For each of the 7 crystals of space group P4/mmm that contain fluorine below, the formation energy and minimum direct gap were calculated with r2SCAN+D3(BJ), using GPAW.

| crystal | formation energy (eV/atom) | minimum direct gap (eV) |
|---|---|---|
| CsNaF2 | −2.66 | 4.92 |
| Cs2CdCl2F2 | −2.36 | 4.54 |
| K2CdCl2F2 | −2.35 | 4.82 |
| K2CdBr2F2 | −2.28 | 4.09 |
| K2CdI2F2 | −2.14 | 3.26 |
| CsPbIF2 | −2.10 | 2.35 |
| Na4SrTe2F2 | −1.80 | 1.07 |

Crystals with a larger minimum direct gap generally have a lower formation energy, though not without exception. Compare K2CdCl2F2 and Cs2CdCl2F2: the minimum direct gap is larger for K2CdCl2F2 (4.82 eV as opposed to 4.54 eV), yet the formation energy of K2CdCl2F2 is higher, at −2.35 eV/atom against −2.36 eV/atom. The 4 crystals that contain cadmium have a mean minimum direct gap of 4.18 eV. For the remainder the mean is 2.78 eV.